# Data for titanium-doped crystals that contain sulfur: calculated substitution energy, change in volume per atom and distance to the site's neighbours

The following data cover 13 titanium-doped crystals that contain sulfur. For each, the table gives the substitution energy, change in volume per atom and distance to the site's neighbours, calculated with PBEsol in VASP.

| crystal | crystal structure | defect | substitution energy (eV) | change in volume (%) | mean distance to neighbours (Å) |
|---|---|---|---|---|---|
| Zr2CS | P6_3/mmc | Ti-doped, cell of 32 atoms | 0.5 | -1.08 | 2.2048 |
| LuVS4 | I4_1/amd | Ti-doped, cell of 36 atoms | -0.2 | 0.83 | 2.2089 |
| Li2VCuS4 | P-42m | Ti-doped, cell of 32 atoms | 0.0 | 0.97 | 2.2488 |
| VCu3S4 | I-42m | Ti-doped, cell of 32 atoms | -0.9 | 0.80 | 2.2740 |
| AgGaS2 | I-42d | Ti-doped, cell of 32 atoms | -0.7 | 0.45 | 2.3217 |
| AlAgS2 | I-42d | Ti-doped, cell of 32 atoms | 0.3 | 0.63 | 2.3321 |
| ScCuTeS | Pmm2 | Ti-doped, cell of 32 atoms | 1.4 | -0.91 | 2.3322 |
| MgSc2S4 | spinel | Ti-doped, cell of 28 atoms | 1.7 | -1.33 | 2.4735 |
| Y2MgS4 | spinel | Ti-doped, cell of 28 atoms | 2.3 | -2.78 | 2.5128 |
| CsMo3S3 | P6_3/m | Ti-doped, cell of 28 atoms | -0.5 | 0.19 | 2.6491 |
| HfSiS | P4/nmm | Ti-doped, −1% biaxial strain in the (001) plane, cell of 24 atoms | 0.5 | -0.61 | 2.6524 |
| ZrSiS | P4/nmm | Ti-doped, −2.4% biaxial strain in the (001) plane, cell of 24 atoms | 0.7 | -0.86 | 2.6561 |
| ZrHfSi2S2 | P4mm | Ti-doped, cell of 24 atoms | 0.9 | -1.44 | 2.6645 |

The highest substitution energy in the table belongs to Ti-doped Y2MgS4 (2.3 eV). The lowest substitution energy belongs to Ti-doped VCu3S4 (-0.9 eV). The substitution energy and the change in volume per atom tend to run in opposite directions here. Where the substitution energy is higher, the change in volume per atom is mostly smaller. Ti-doped Li2VCuS4 and Ti-doped AgGaS2 show an exception. The substitution energy is higher for Ti-doped Li2VCuS4 (0.0 eV, against -0.7 eV for Ti-doped AgGaS2), yet the change in volume per atom of Ti-doped Li2VCuS4 is larger: 0.97 % against 0.45 %. For the 3 crystals that contain vanadium, the mean substitution energy comes to -0.4 eV. The remaining crystals give a mean of 0.7 eV. Defect energies in this table are for neutral defects, with atoms exchanged with the pure elements.